# Band gaps of crystals of space group Fmm2

Calculated band gaps for 6 crystals of space group Fmm2. Method: RPBE. Code: GPAW. Relaxation was done separately, with PBE. The mean atomic mass column comes from the formula, not from the calculations.

<table>
<tr><th>crystal</th><th>band gap (eV)</th><th>mean atomic mass (u)</th></tr>
<tr><td>ZrSi3O8</td><td>4.8</td><td>25.29</td></tr>
<tr><td>ZrSn3O8</td><td>2.6</td><td>47.95</td></tr>
<tr><td>Mg6BiSbAs2</td><td>0.2</td><td>62.64</td></tr>
<tr><td>MnCu2SnSe2S2</td><td>0.0</td><td>65.35</td></tr>
<tr><td>Cu12SiGeSn2</td><td>0.0</td><td>68.79</td></tr>
<tr><td>NiIr3Si2Ge2</td><td>0.0</td><td>104.60</td></tr>
</table>

Where the band gap is larger, the mean atomic mass is mostly lower.

Not all of these crystals may be possible to make. Calculations of this kind cannot tell. Some are only known on paper.